# Crystals of space group R3m: minimum optical phonon frequency and effective electron mass

The table lists the minimum optical phonon frequency and effective electron mass of 6 crystals of space group R3m. All values were calculated with HSE06 in the unnamed code.

```
crystal   min. optical phonon at Γ (cm⁻¹)  electron mass (mₑ)
ZnBiAsSe                            29.81               0.120
ScZnAsSe                            44.92               0.197
Al2In3P5                            44.75               0.364
MgSnAsP                             69.39               0.066
ZnSnAsP                             59.30               0.070
ZnInAsSe                            49.76               0.074
```

Among these crystals, MgSnAsP has the highest minimum optical phonon frequency (69.39 cm⁻¹) and ZnBiAsSe the lowest minimum optical phonon frequency (29.81 cm⁻¹). Crystals with a larger effective electron mass tend to have a lower minimum optical phonon frequency.

ScZnAsSe and ZnBiAsSe go against this. Although ScZnAsSe has the larger effective electron mass of the two (0.197 mₑ and 0.120 mₑ), its minimum optical phonon frequency of 44.92 cm⁻¹ is higher than the 29.81 cm⁻¹ of ZnBiAsSe. Taken as a group, the 3 crystals that contain selenium have a mean minimum optical phonon frequency of 41.50 cm⁻¹. The remaining crystals have a mean of 57.81 cm⁻¹.